**Computed band gaps in crystals of space group P-6m2 that contain sulfur**

For 8 crystals of space group P-6m2 that contain sulfur, the band gaps were calculated with MS2, using GPAW 26.7.0. The values are collected below. Before these calculations, the structures had been relaxed with PBE+D3(BJ). Mean atomic masses are given for comparison. They follow from the formula and are not an output of the calculations.

| crystal | band gap (eV) | mean atomic mass (u) |
|---|---|---|
| NbReS4 | 0.000 | 67.89 |
| HfMoS4 | 0.000 | 67.11 |
| W3MoS8 | 0.876 | 75.33 |
| Mo2Se3S | 0.431 | 76.81 |
| VMoS4 | 0.000 | 45.86 |
| WSeS | 0.818 | 98.29 |
| NbVS4 | 0.000 | 45.35 |
| WMoS4 | 0.896 | 68.01 |

On the whole, the band gap rises with the mean atomic mass: where the mean atomic mass is higher, the band gap tends to be larger too. Mo2Se3S and WMoS4 go the other way. Although the mean atomic mass of Mo2Se3S is higher (76.81 u versus 68.01 u), its band gap of 0.431 eV is smaller than the 0.896 eV found for WMoS4.

The 3 crystals that contain tungsten have a mean band gap of 0.863 eV, the others one of 0.086 eV. A similar mean atomic mass does not mean a similar band gap: HfMoS4 and WMoS4 have mean atomic masses of 67.11 u and 68.01 u but band gaps of 0.000 eV and 0.896 eV.